Gathered in the table are 12 crystals of space group P3m1, together with their volume per atom and density as calculated with GPAW using rSCAN.

| crystal | volume per atom (Å³) | density (g/cm³) |
|---|---|---|
| AlInP2 | 22.935 | 3.688 |
| YAlN2 | 14.149 | 4.222 |
| GeSiC2 | 11.139 | 4.649 |
| Ga6SbAs2P3 | 22.593 | 4.795 |
| InBPN | 13.802 | 5.132 |
| In6SbAs2P3 | 28.007 | 5.205 |
| In3P2N | 22.080 | 5.269 |
| ZnCdSe2 | 25.588 | 5.447 |
| Hg3TeSeS | 30.411 | 7.648 |
| Zn2CdHg3O6 | 15.166 | 8.585 |
| InCoNi | 14.619 | 8.801 |
| Ni2AuPtSi2 | 14.043 | 11.147 |

Knowing the density of a crystal in this set says little about its volume per atom, since the two vary without any evident pattern. Since density is the mean atomic mass divided by the volume per atom, it can be computed in g/cm³ by taking the mass in u, dividing by the volume in Å³, and multiplying by 1.6605.